Each row of the table is one of 13 crystals of space group R3. The columns give the bulk modulus, shear modulus, formation energy and transverse speed of sound from PBEsol calculations. VASP was used for all of them.

| crystal | bulk modulus (GPa) | shear modulus (GPa) | formation energy (eV/atom) | transverse speed of sound (km/s) |
|---|---|---|---|---|
| LuYSc2O6 | 167.67 | 73.99 | -3.56 | 3.546 |
| MgHf2ZnO6 | 164.67 | 63.13 | -2.99 | 2.824 |
| Sc2AlBiO6 | 162.51 | 77.07 | -2.82 | 3.557 |
| Y2GaInO6 | 162.35 | 63.54 | -2.68 | 3.259 |
| MgHfZnSnO6 | 175.75 | 84.43 | -2.46 | 3.452 |
| ScIn3O6 | 171.10 | 66.45 | -2.14 | 3.210 |
| Li7BiO6 | 84.73 | 51.36 | -1.74 | 3.473 |
| Cd2GeSnO6 | 168.73 | 79.73 | -1.48 | 3.270 |
| ScAl2InSe6 | 72.99 | 30.35 | -0.91 | 2.440 |
| Al2GaInS6 | 93.88 | 42.12 | -0.82 | 3.290 |
| AlGa2InS6 | 91.10 | 32.19 | -0.69 | 2.766 |
| Ba3Al3Si2GeH3 | 52.62 | 40.96 | -0.52 | 3.110 |
| Sr3Ga3SiGe2H3 | 53.45 | 43.40 | -0.51 | 2.985 |

The shear modulus is highest for MgHfZnSnO6 (84.43 GPa). It is lowest for ScAl2InSe6 (30.35 GPa). A higher bulk modulus usually means a higher shear modulus in this table. The link is a tendency, not an exact one. Compare AlGa2InS6 with Sr3Ga3SiGe2H3. The bulk modulus of AlGa2InS6 is higher, 91.10 GPa against 53.45 GPa. But the shear modulus of AlGa2InS6 is lower, 32.19 GPa against 43.40 GPa.